### Mean nearest-neighbour distance, formation energy and minimum direct gap of selected crystals that contain sulfur

For 16 crystals that contain sulfur I calculated mean nearest-neighbour distance, formation energy and minimum direct gap with vdW-DF-cx. The runs were done in SIESTA, and the results are in the table.

```
crystal    structure  mean nearest-neighbour distance (Å)  formation energy (eV/atom)  minimum direct gap (eV)
GaCuS2          R-3m                                 2.23                       -0.43                    1.379
GaS             R-3m                                 2.37                       -0.78                    1.517
AlAgSeS   I2_12_12_1                                 2.38                       -0.71                    1.715
Ag3AsS3          R3c                                 2.39                       -0.16                    1.279
GaAgSeS   I2_12_12_1                                 2.40                       -0.49                    0.750
W3MoS8         P-6m2                                 2.42                       -1.05                    1.536
WS2         P6_3/mmc                                 2.42                       -1.03                    1.862
ZnPbS2            Cm                                 2.44                       -0.66                    1.777
ZnCdSeS         P3m1                                 2.44                       -0.67                    0.775
InAgSeS   I2_12_12_1                                 2.54                       -0.42                    0.204
Mg6Se5S         P3m1                                 2.57                       -1.35                    2.744
PbSnS2          P4mm                                 2.81                       -0.54                    0.600
Pb5Te2S3        R-3m                                 3.07                       -0.59                    0.520
BaS        rock salt                                 3.19                       -2.42                    2.361
BaS        NiAs type                                 3.20                       -2.31                    2.270
BaS        CsCl type                                 3.30                       -2.28                    1.524
```

Crystals with a larger minimum direct gap tend to have a lower formation energy, though not without exceptions. Ag3AsS3 goes against this: its minimum direct gap is larger than that of Pb5Te2S3 (1.279 eV against 0.520 eV), yet its formation energy is higher (-0.16 eV/atom against -0.59 eV/atom). The highest formation energy in the table belongs to Ag3AsS3 (-0.16 eV/atom), the lowest to BaS (rock salt) (-2.42 eV/atom).